For 14 crystals of space group P-43m we calculated the Debye temperature and volume per atom with PBEsol, using VASP. The results are collected in the table below.

\begin{tabular}{lrr}
\hline
crystal & elastic Debye temperature (K) & volume per atom (Å³) \\
\hline
Ga3BN4 & 750 & 9.759 \\
TiSi3C4 & 844 & 10.984 \\
Zn4SeO3 & 336 & 14.028 \\
Ti4PdPt3Si4 & 383 & 16.538 \\
In4AsN3 & 300 & 18.207 \\
Cu3PSe4 & 254 & 20.209 \\
Cu4ICl3 & 197 & 20.354 \\
Si3As4 & 369 & 21.169 \\
Y3ScNi4Bi4 & 297 & 21.229 \\
Zn4Te3O & 206 & 23.055 \\
Zn4TeSe3 & 260 & 23.762 \\
Zn3HgSe4 & 226 & 23.919 \\
Ga3InAs4 & 297 & 23.992 \\
Na5Li3Te4 & 198 & 28.539 \\
\hline
\end{tabular}

In general, the Debye temperature tends to be lower where the volume per atom is larger. This tendency is not without exceptions. Ga3InAs4 has a larger volume per atom than Cu4ICl3 (23.992 Å³ against 20.354 Å³), yet its Debye temperature is higher (297 K against 197 K). The mean volume per atom is 25.119 Å³ for the 3 crystals that contain tellurium and 18.217 Å³ for those that do not.